## Crystals that contain niobium: Young's modulus, formation energy and mean nearest-neighbour distance

This screening covers 11 crystals that contain niobium. For each crystal, the Young's modulus, formation energy and mean nearest-neighbour distance were computed at the PET-OMAD-S level using UPET 0.3.1.

| crystal | Young's modulus (GPa) | formation energy (eV/atom) | mean nearest-neighbour distance (Å) |
|---|---|---|---|
| Ti7NbN8 (C2/m) | 395.4 | -1.867 | 2.1012 |
| ZrNbN2 (C2/m) | 358.4 | -1.641 | 2.2109 |
| Hf3NbN4 (Cmmm) | 381.3 | -1.756 | 2.2225 |
| Nb2SiC (Pmc2_1) | 215.1 | -0.260 | 2.2381 |
| YNbBe2SiGe (P3m1) | 257.1 | -0.575 | 2.3751 |
| TiTa2NbSi8 (C222) | 287.2 | -0.626 | 2.5325 |
| Nb2W2Si3Ge (Pmm2) | 191.3 | -0.243 | 2.5510 |
| Ti4TaNbRu6 (Amm2) | 234.2 | -0.587 | 2.6578 |
| NbW5 (Cmmm) | 281.3 | -0.026 | 2.7301 |
| Nb2Mo (Fmmm) | 122.4 | -0.041 | 2.7309 |
| ZrNb2 (Fmmm) | 57.5 | 0.062 | 2.7493 |

In this table, the Young's modulus mostly falls as the formation energy rises. A few crystals may depart from this. Compare NbW5 with Nb2SiC. The formation energy is -0.026 eV/atom for NbW5 and -0.260 eV/atom for Nb2SiC. The Young's modulus, however, is 281.3 GPa for NbW5 and 215.1 GPa for Nb2SiC, so that of NbW5 is higher.

The mean Young's modulus is 378.4 GPa for the 3 crystals that contain nitrogen. It is 205.8 GPa for all other crystals listed. Of all crystals listed, Ti7NbN8 has the highest Young's modulus (395.4 GPa). ZrNb2 has the lowest Young's modulus (57.5 GPa).

These calculations say nothing about whether all the crystals can be made. A few of them exist only on paper.